Net spin moment per atom and density of states near the Fermi level of crystals that contain manganese

The table lists net spin moment per atom and density of states near the Fermi level for 6 crystals that contain manganese, calculated with rSCAN in VASP 6.6.1. Before these calculations, the structures were relaxed with PBEsol. Mean atomic masses are listed for reference. They follow from the formula alone.

\begin{tabular}{lrrrr}
\hline
crystal & structure & mean atomic mass (u) & net moment per atom (μB) & DOS within 0.2 eV of the Fermi level (states/eV per atom) \\
\hline
Mn5Cu3 & I4/mmm & 58.17 & 2.212 & 0.587 \\
Mn3Fe5 & Im-3m & 55.50 & 1.843 & 0.914 \\
Mn6InSnC2 & P4/mmm & 58.72 & 1.672 & 0.663 \\
Mn6GaSnC2 & P4/mmm & 54.21 & 1.626 & 0.721 \\
Mn6AlSnC2 & P4/mmm & 49.93 & 1.576 & 0.725 \\
MnNiP & P-62m & 48.20 & 0.933 & 0.611 \\
\hline
\end{tabular}

In most pairs, the crystal with the higher mean atomic mass also has the larger net spin moment per atom. The tendency does not hold for Mn6InSnC2 and Mn5Cu3. The mean atomic mass of Mn6InSnC2 is higher, at 58.72 u against 58.17 u, but its net spin moment per atom is smaller: 1.672 μB against 2.212 μB.

No crystal here exceeds the net spin moment per atom of Mn5Cu3, which is 2.212 μB, and none falls below that of MnNiP, which is 0.933 μB. Replacing one element by its heavier group neighbours, as in Mn6AlSnC2 1.576 μB, Mn6GaSnC2 1.626 μB, Mn6InSnC2 1.672 μB, increases the net spin moment per atom each time.